### Calculated formation energy, shear modulus and elastic constant C11 of crystals that contain phosphorus

We compute the formation energy, shear modulus and elastic constant C11 of 10 crystals that contain phosphorus with PBE, using the unnamed plane-wave code, and collect the results in the table below.

```
crystal               formation energy (eV/atom)  shear modulus (GPa)  C11 (GPa)
Hf2Si2PCl (P4mm)                          −0.808                   77     213.94
HfTiSbP (P6_3mc)                          −0.956                   70     178.71
CaMgHf2P4 (P4/mmm)                        −0.968                   60     216.21
LiZnP (half-Heusler)                      −0.571                   51     125.75
Ga4P3N (R3m)                              −0.261                   44     139.65
Al4In4SbAs3P4 (R3m)                       −0.338                   33     111.58
In2AsP (P-4m2)                            −0.235                   28      95.86
Sr2SnBiP2 (P4mm)                          −0.704                   22      70.24
Ge3Sn3P8 (R3)                              0.195                   21      78.18
Li4CdP2 (R-3m)                            −0.558                   17      71.98
```

The shear modulus and the formation energy run in opposite directions: where the shear modulus is higher, the formation energy is usually lower. One exception is Ga4P3N: its shear modulus is higher than that of Sr2SnBiP2 (44 GPa against 22 GPa), yet its formation energy is higher (−0.261 eV/atom against −0.704 eV/atom). With 0.195 eV/atom, Ge3Sn3P8 reaches the highest formation energy of the set. CaMgHf2P4 marks the other end with −0.968 eV/atom. The 3 crystals that contain hafnium have a mean formation energy of −0.911 eV/atom, and the remaining ones a mean formation energy of −0.353 eV/atom.